# Overview of crystals that contain platinum with calculated shear modulus, elastic constant C44 and elastic constant C11

Below are 13 crystals that contain platinum, each with its shear modulus, elastic constant C44 and elastic constant C11 as calculated with PET-OMat-S+D3(BJ) in UPET.

| crystal | structure | shear modulus (GPa) | C44 (GPa) | C11 (GPa) |
|---|---|---|---|---|
| CsPt2Te3 | R-3m | 13.14 | 9 | 66 |
| PtSn2S6 | P-3m1 | 26.50 | 14 | 152 |
| ZrPt3S8 | P-3m1 | 24.70 | 18 | 139 |
| Pt3SnS8 | P-3m1 | 39.54 | 31 | 186 |
| Zr2Pt2SiGe | R3m | 63.07 | 58 | 251 |
| Ti2GaPt2Sb | I-42d | 56.52 | 70 | 204 |
| TiPtGe | half-Heusler | 49.22 | 71 | 198 |
| ZrPtSi | half-Heusler | 65.57 | 73 | 234 |
| HfPtGe | half-Heusler | 59.72 | 75 | 227 |
| ZrPtGe | half-Heusler | 61.77 | 75 | 227 |
| HfPtSi | half-Heusler | 72.54 | 82 | 248 |
| Ti3Pt3SiGe2 | I-4m2 | 62.41 | 84 | 261 |
| TiPtSi | half-Heusler | 74.07 | 92 | 243 |

TiPtSi has the highest shear modulus in the table, at 74.07 GPa, and CsPt2Te3 the lowest, at 13.14 GPa. Where the shear modulus is higher, the elastic constant C11 is mostly higher too. TiPtSi departs from this tendency: its shear modulus is higher than that of Ti3Pt3SiGe2 (74.07 GPa against 62.41 GPa), yet its elastic constant C11 is lower (243 GPa against 261 GPa).